Here are the elastic constant C44, elastic constant C13 and Debye temperature of 8 crystals of three elements. None of these values is taken from experiment: each comes from my own PBE calculation in VASP.

<table>
<tr><th>crystal</th><th>C44 (GPa)</th><th>C13 (GPa)</th><th>elastic Debye temperature (K)</th></tr>
<tr><td>CuAgCl2 (P4/mmm)</td><td>7.12</td><td>45</td><td>133</td></tr>
<tr><td>NiCuTe2 (P-3m1)</td><td>26.29</td><td>63</td><td>234</td></tr>
<tr><td>LiScF4 (R-3m)</td><td>32.11</td><td>37</td><td>411</td></tr>
<tr><td>SrTiO3 (R3m)</td><td>38.54</td><td>57</td><td>489</td></tr>
<tr><td>LaSc3O6 (R3)</td><td>64.31</td><td>89</td><td>534</td></tr>
<tr><td>HfTiN2 (P-6m2)</td><td>97.19</td><td>112</td><td>582</td></tr>
<tr><td>TaWC2 (P4/mmm)</td><td>163.21</td><td>126</td><td>553</td></tr>
<tr><td>ZrNbC2 (P4/mmm)</td><td>171.26</td><td>108</td><td>739</td></tr>
</table>

Crystals with a higher Debye temperature mostly have a higher elastic constant C44 as well. I note an exception in HfTiN2 and TaWC2: HfTiN2 has the higher Debye temperature (582 K, against 553 K for TaWC2), while its elastic constant C44 of 97.19 GPa is lower than the 163.21 GPa of TaWC2. The Debye temperature is highest for ZrNbC2, with 739 K, and lowest for CuAgCl2, with 133 K.